Below are the density of states near the Fermi level, density, Poisson's ratio and Debye temperature of 10 crystals that contain strontium. These were computed, not measured. We used HSE06 as run in the unnamed plane-wave code.

```
crystal            structure  DOS within 0.2 eV of the Fermi level (states/eV per atom)  density (g/cm³)  Poisson's ratio  elastic Debye temperature (K)
Sr2NiCuSb2             P-6m2                                                        0.2              5.8            0.278                          249.3
SrCuAuGe2              I-4m2                                                        0.3              8.1            0.271                          275.4
SrIrAs              P6_3/mmc                                                        0.6              8.5            0.317                          247.0
SrYFe2O5              P4/mmm                                                        0.0              5.5            0.289                          523.9
SrPbO3      cubic perovskite                                                        0.1              7.6            0.275                          411.3
Sr2NiCuP2              P-6m2                                                        0.2              4.9            0.262                          358.0
SrPdGe3                 I4mm                                                        0.3              6.6            0.342                          249.1
SrCuPdGe2              I-4m2                                                        0.4              6.9            0.301                          287.3
Sr2MnO3                 Immm                                                        0.1              5.2            0.232                          468.0
SrZnCuGe2              I-4m2                                                        0.2              6.2            0.206                          346.9
```

Density of states near the Fermi level and Debye temperature tended to move in opposite directions. A higher density of states near the Fermi level usually came with a lower Debye temperature. The tendency failed for SrCuPdGe2 and Sr2NiCuSb2. SrCuPdGe2 had a higher density of states near the Fermi level (0.4 states/eV per atom against 0.2 states/eV per atom). But its Debye temperature of 287.3 K was higher than the 249.3 K of Sr2NiCuSb2.